## Defect formation energy and gap between filled and empty levels of point defects in crystals that contain zinc

Using PBEsol in VASP, we computed the defect formation energy and gap between filled and empty levels of 10 point defects in crystals that contain zinc. The table summarizes what came out.

| crystal | crystal structure | defect | defect formation energy (eV) | gap between filled and empty levels (eV) |
|---|---|---|---|---|
| Mg2ZnO3 | C2/m | O vacancy (next to 6 Mg), −1% biaxial strain in the (11-20) plane, cell of 23 atoms | 6.847 | 1.16 |
| Zn2SiGeN4 | Pc | Ge-on-Zn antisite (site 2 of 2), cell of 32 atoms | 2.923 | 0.99 |
| Mg5ZnO6 | Cmmm | Zn-on-Mg antisite (site 2 of 3), cell of 24 atoms | 2.862 | 2.54 |
| Zn2CdHgS4 | Cm | S vacancy (next to 3 Cd and 1 Zn), +1% biaxial strain in the (10-10) plane, cell of 31 atoms | 2.415 | 1.00 |
| ZnCd4Te4Se | R3m | Te vacancy (site 4 of 4), cell of 29 atoms | 2.372 | 0.52 |
| Zn3Cd2S5 | R3m | S vacancy (site 1 of 5), cell of 29 atoms | 2.116 | 1.61 |
| MgZn3Te4 | I-42m | Zn interstitial, cell of 33 atoms | 1.835 | 0.17 |
| Zn2TeSe | P3m1 | Se interstitial, +3% biaxial strain in the (0001) plane, cell of 37 atoms | 1.272 | 0.55 |
| Zn3Cd3Te4S2 | P3m1 | S interstitial, cell of 37 atoms | 0.979 | 0.03 |
| MgZnO2 | R-3m | Mg-on-Zn antisite, cell of 52 atoms | -2.912 | 2.66 |

Of the crystals listed, the Mg-on-Zn antisite in MgZnO2 has the largest gap between filled and empty levels (2.66 eV) and the S interstitial in Zn3Cd3Te4S2 has the smallest gap between filled and empty levels (0.03 eV). There is no clear connection here between gap between filled and empty levels and defect formation energy. The 3 crystals that contain oxygen have a mean gap between filled and empty levels of 2.12 eV. The others average 0.70 eV. All defects here are neutral. Their energies refer to atoms exchanged with the pure elements.